The following 9 crystals that contain cadmium were calculated with PET-OMAD-S in UPET 0.3.1. The table gives their Young's modulus, minimum optical phonon frequency and Poisson's ratio.

\begin{tabular}{lrrr}
\hline
crystal & Young's modulus (GPa) & min. optical phonon at Γ (cm⁻¹) & Poisson's ratio \\
\hline
MgCdHgTe3 (Imm2) & 28.0 & 19.3 & 0.376 \\
CdHg2SeS2 (Cmc2\_1) & 39.5 & 22.9 & 0.382 \\
Zn3Cd2TeS4 (R3m) & 54.5 & 24.1 & 0.350 \\
Cd3TeSeS (P3m1) & 39.1 & 27.1 & 0.367 \\
Cd2Pb3Te5 (C2/m) & 48.9 & 32.1 & 0.317 \\
Na6CdI8 (Fm-3m) & 22.3 & 36.0 & 0.202 \\
TlCd2AgSe4 (I-42m) & 42.1 & 39.3 & 0.357 \\
CdSnN2 (R3m) & 104.1 & 67.3 & 0.350 \\
Al2CdS4 (I-4) & 57.5 & 86.0 & 0.264 \\
\hline
\end{tabular}

- As a rule, the Poisson's ratio falls as the minimum optical phonon frequency rises, although individual crystals deviate.
- The tendency does not hold for TlCd2AgSe4 and Cd2Pb3Te5. Although TlCd2AgSe4 has a higher minimum optical phonon frequency (39.3 cm⁻¹ against 32.1 cm⁻¹), its Poisson's ratio is higher (0.357 against 0.317).
- Crystals that contain selenium, 3 in total, average 0.369 in Poisson's ratio, compared with 0.310 for the remaining ones.